This table brings together 12 films with (11-20) faces and reports their density of states near the Fermi level and work function, which we compute with WC in GPAW. We take the geometries from an earlier relaxation with r2SCAN.

| crystal | crystal structure | film | DOS within 0.2 eV of the Fermi level (states/eV per atom) | work function (eV) |
|---|---|---|---|---|
| PtRu(11-20) | WC type | 5.5 Å | 1.688 | 5.05 |
| TiTaC(11-20) | P3m1 | 7.6 Å | 0.768 | 3.44 |
| CaSi2(11-20) | R-3m | 7.6 Å | 0.597 | 3.54 |
| NiTeSe(11-20) | P3m1 | 7.5 Å | 0.594 | 4.76 |
| In2TeSe(11-20) | R-3m | 4.2 Å | 0.496 | 4.85 |
| SrAlSi(11-20) | P-6m2 | 10.6 Å | 0.428 | 3.62 |
| TaN(11-20) | WC type | 10.2 Å | 0.425 | 4.48 |
| GePb3C2(11-20) | P3m1 | 7.8 Å | 0.382 | 4.11 |
| Al3NiPt(11-20) | P3m1 | 8.2 Å | 0.374 | 4.79 |
| AgAu(11-20) | WC type | 8.6 Å | 0.345 | 4.63 |
| GePb2C(11-20) | R3m | 6.1 Å | 0.326 | 3.20 |
| Si3C(11-20) | P3m1 | 10.1 Å | 0.143 | 4.60 |

PtRu(11-20) has the highest density of states near the Fermi level in the table, 1.688 states/eV per atom, and Si3C(11-20) the lowest, 0.143 states/eV per atom. Knowing the density of states near the Fermi level of a crystal here tells little about its work function. With almost equal density of states near the Fermi level (0.597 states/eV per atom for CaSi2(11-20), 0.594 states/eV per atom for NiTeSe(11-20)), the two crystals still reach quite different values of work function, 3.54 eV and 4.76 eV.